**Calculated values of maximum atomic spin moment and maximum gap near the Fermi level for indium-doped crystals**

Calculations with r2SCAN+D3(BJ) in the unnamed code were made for 11 indium-doped crystals, and the maximum atomic spin moment and maximum gap near the Fermi level obtained from them are listed below.

```
crystal	crystal structure	defect	max. spin moment of an atom (μB)	max. gap near the Fermi level (eV)
CdCl2	P-4m2	In-doped, cell of 24 atoms	0.3	2.412
SiS2	P2_1/c	In-doped, cell of 36 atoms	0.2	3.208
CaGe2O5	Pbam	In-doped, cell of 32 atoms	0.2	3.192
GeO2	P4_12_12	In-doped, cell of 24 atoms	0.4	2.025
SrZrO3	Pnma	In-doped, cell of 40 atoms	0.1	4.245
SnF4	I4/mmm	In-doped, cell of 25 atoms	0.3	4.261
ZnCu2SiS4	Pmn2_1	In-doped, cell of 32 atoms	0.2	0.604
Ga2SnI6	R3	In-doped, cell of 36 atoms	0.3	1.464
Mg2PN3	Cmc2_1	In-doped, cell of 48 atoms	0.2	2.489
MgGeN2	Pna2_1	In-doped, cell of 32 atoms	0.2	2.884
GeS2	P4_2/nmc	In-doped, cell of 54 atoms	0.1	1.460
```

Between the maximum gap near the Fermi level and the maximum atomic spin moment, no clear relation could be made out for these crystals. A similar maximum gap near the Fermi level did not mean a similar maximum atomic spin moment. The crystals In-doped Ga2SnI6 and In-doped GeS2 had a maximum gap near the Fermi level of 1.464 eV and 1.460 eV, but a maximum atomic spin moment of 0.3 μB and 0.1 μB. The largest maximum gap near the Fermi level in the table was that of In-doped SnF4, 4.261 eV, and the smallest was that of In-doped ZnCu2SiS4, 0.604 eV. Crystals that contain sulfur, of which there were 3, had a mean maximum gap near the Fermi level of 1.757 eV, compared with 2.872 eV for all others.